Calculations with AM05+U in VASP provided the volume per atom, shear modulus and band gap for the 7 crystals of three elements in the following table.

```
crystal         structure  volume per atom (Å³)  shear modulus (GPa)  band gap (eV)
CaTiO3   cubic perovskite                 11.60               108.81            2.2
NbAg3S4             P-43m                 26.47                15.11            1.7
LuNiSb       half-Heusler                 19.20                65.20            0.0
ScNiSb       half-Heusler                 17.82                70.08            0.0
Sr3NiO4             Pm-3m                 15.38                61.58            0.8
YNiSb        half-Heusler                 20.07                59.70            0.0
SrTiO3   cubic perovskite                 12.07               114.54            2.2
```

On the whole, the volume per atom runs against the shear modulus, with a higher shear modulus usually accompanied by a smaller volume per atom. For LuNiSb and Sr3NiO4, the tendency is reversed. Although LuNiSb has the higher shear modulus (65.20 GPa against 61.58 GPa), its volume per atom of 19.20 Å³ is larger than that of Sr3NiO4, 15.38 Å³.

Of all entries, SrTiO3 has the highest shear modulus (114.54 GPa) and NbAg3S4 the lowest (15.11 GPa). The 3 crystals that contain oxygen have a mean shear modulus of 94.98 GPa, while the others average 52.52 GPa.